### Calculated mean nearest-neighbour distance, Young's modulus and longitudinal speed of sound for crystals that contain titanium

For 16 crystals that contain titanium, we calculated the mean nearest-neighbour distance, Young's modulus and longitudinal speed of sound with MACE-MPA-0 in MACE, and the results are collected below.

| crystal | structure | mean nearest-neighbour distance (Å) | Young's modulus (GPa) | longitudinal speed of sound (km/s) |
|---|---|---|---|---|
| MgTiO3 | C2/c | 1.8572 | 106.7 | 7.0 |
| TiFe3B4 | Pm | 1.9667 | 345.2 | 8.0 |
| MgTiN2 | I-42d | 1.9809 | 153.9 | 8.3 |
| TiCo2SnO6 | R3 | 1.9918 | 158.5 | 6.6 |
| NaLaTi2O6 | Pmm2 | 2.0714 | 185.5 | 7.0 |
| Ba2SrCaTi4O12 | I4/mmm | 2.1407 | 248.4 | 7.7 |
| BaSrZrTiO6 | F-43m | 2.1849 | 197.4 | 6.9 |
| Ba2TiTaO6 | Fm-3m | 2.2146 | 219.2 | 6.1 |
| Ti4In2CO | P-3m1 | 2.3351 | 166.8 | 6.0 |
| TiFeP | half-Heusler | 2.3745 | 118.8 | 6.8 |
| TiCo6Si3Ge3 | P3m1 | 2.3917 | 240.4 | 6.6 |
| NaLi3TiSe4 | P-43m | 2.5283 | 19.9 | 3.4 |
| TiVGe | P-62m | 2.5707 | 180.3 | 6.3 |
| Ti2CuW2 | Cm | 2.6604 | 161.9 | 4.5 |
| Ti3Ta2Ru5 | P2/m | 2.6742 | 175.2 | 5.3 |
| Ti2RuMo | P4/mmm | 2.6963 | 153.0 | 5.5 |

A higher longitudinal speed of sound tends to go with a smaller mean nearest-neighbour distance, although not in every case. This does not hold for Ti2RuMo and NaLi3TiSe4. The longitudinal speed of sound of Ti2RuMo is higher (5.5 km/s against 3.4 km/s), but its mean nearest-neighbour distance of 2.6963 Å is larger than the 2.5283 Å of NaLi3TiSe4. Of all the entries, MgTiN2 comes out with the highest longitudinal speed of sound (8.3 km/s) and NaLi3TiSe4 with the lowest longitudinal speed of sound (3.4 km/s).